Lattice parameter c, density, volume per atom and formation energy of crystals of the WC type

Below are lattice parameter c, density, volume per atom and formation energy of 11 crystals of the WC type. All values were calculated with optB86b-vdW using VASP 6.6.1.

| crystal | c (Å) | density (g/cm³) | volume per atom (Å³) | formation energy (eV/atom) |
|---|---|---|---|---|
| ZrN | 2.911 | 7.113 | 12.28 | -1.60 |
| TaN | 2.892 | 14.955 | 10.82 | -1.37 |
| NbN | 2.893 | 8.066 | 11.01 | -1.29 |
| ZrTe | 3.886 | 7.605 | 23.89 | -0.95 |
| TiAl | 4.642 | 3.783 | 16.43 | -0.26 |
| TaAl | 4.612 | 10.120 | 17.06 | -0.18 |
| MnCo | 3.920 | 9.294 | 10.17 | -0.02 |
| CoPt | 4.231 | 15.786 | 13.36 | -0.01 |
| CoCu | 4.203 | 9.107 | 11.17 | 0.16 |
| CoAg | 4.521 | 9.818 | 14.11 | 0.46 |
| SiC | 2.572 | 3.641 | 9.14 | 1.03 |

The lattice parameter c is largest for TiAl at 4.642 Å and smallest for SiC at 2.572 Å. A larger lattice parameter c tends to go with a larger volume per atom in this set. Compare CoPt with ZrTe: lattice parameter c 4.231 Å and 3.886 Å, volume per atom 13.36 Å³ and 23.89 Å³. Here the larger lattice parameter c comes with the smaller volume per atom. The lattice parameter c barely differs between ZrTe (3.886 Å) and MnCo (3.920 Å). The volume per atom does: 23.89 Å³ against 10.17 Å³.